# Table of density, maximum zone-centre phonon frequency without LO shift and shear modulus, crystals of space group Pmm2

Below are density, maximum zone-centre phonon frequency without LO shift and shear modulus of 8 crystals of space group Pmm2. The values come from PET-OMAD-S calculations run in UPET.

| crystal | density (g/cm³) | max. phonon at Γ, no LO shift (cm⁻¹) | shear modulus (GPa) |
|---|---|---|---|
| AlIn3Sb3N | 5.699 | 349.6 | 21 |
| AlGa3Sb2As2 | 5.097 | 345.7 | 33 |
| AlGa2InSb4 | 5.295 | 316.9 | 24 |
| AlIn3Sb3P | 5.193 | 315.2 | 23 |
| AlIn3Sb3As | 5.344 | 310.1 | 23 |
| PtIrW2 | 21.068 | 188.9 | 158 |
| Lu2Ga3In3 | 9.056 | 158.1 | 26 |
| LaAuBiSb | 10.599 | 138.1 | 26 |

Maximum zone-centre phonon frequency without LO shift is highest for AlIn3Sb3N, at 349.6 cm⁻¹, and lowest for LaAuBiSb, at 138.1 cm⁻¹. Crystals with a higher maximum zone-centre phonon frequency without LO shift mostly have a lower density. Compare AlIn3Sb3N and AlIn3Sb3P: maximum zone-centre phonon frequency without LO shift is 349.6 cm⁻¹ and 315.2 cm⁻¹, density is 5.699 g/cm³ and 5.193 g/cm³. So AlIn3Sb3N has the higher maximum zone-centre phonon frequency without LO shift but the higher density. In the series AlIn3Sb3N 349.6 cm⁻¹, AlIn3Sb3P 315.2 cm⁻¹, AlIn3Sb3As 310.1 cm⁻¹, each step down the group gives a lower value of maximum zone-centre phonon frequency without LO shift. The 5 crystals that contain aluminium have a mean maximum zone-centre phonon frequency without LO shift of 327.5 cm⁻¹. The others average 161.7 cm⁻¹.